### Point defects in crystals that contain phosphorus, outward shift of the neighbours and defect formation energy from calculation

The table lists the outward shift of the neighbours and defect formation energy of 9 point defects in crystals that contain phosphorus, calculated with MACE-MPA-0 in MACE 0.3.16.

```
crystal	crystal structure	defect	mean outward shift of neighbours (Å)	defect formation energy (eV)
Ga2InP3	I-4m2	Ga vacancy, cell of 29 atoms	-0.1	2.661
Ga4As3P	Cm	P-on-As antisite (site 3 of 3), cell of 32 atoms	-0.1	-0.130
Al5InAs5P	Cm	In-on-Al antisite (site 3 of 5), cell of 36 atoms	0.1	0.608
GaIn3Sb3P	Pmm2	Ga-on-Sb antisite (site 2 of 3), cell of 32 atoms	-0.2	0.649
Ga2SbP	R3m	Ga vacancy (next to 3 P and 1 Sb), cell of 31 atoms	-0.5	1.755
InPS4	I-4	In vacancy, cell of 29 atoms	0.4	3.697
AlGa3P4	P3m1	P vacancy (site 3 of 4), cell of 31 atoms	-0.3	2.921
Al2PN	R-3m	Al-on-P antisite, cell of 28 atoms	0.1	1.314
In6P5N	C222	In-on-P antisite (site 3 of 3), cell of 24 atoms	0.1	1.721
```

The defect formation energy of the In vacancy in InPS4, 3.697 eV, is the maximum of the set. The minimum, −0.130 eV, belongs to the P-on-As antisite in Ga4As3P. Defect formation energy and outward shift of the neighbours show no systematic correlation here. Defect formation energy is almost the same for the Ga vacancy in Ga2SbP and the In-on-P antisite in In6P5N (1.755 eV, 1.721 eV), whereas their outward shift of the neighbours values are −0.5 Å and 0.1 Å. Defect energies are computed for neutral defects, using the pure elements as the reference for exchanged atoms.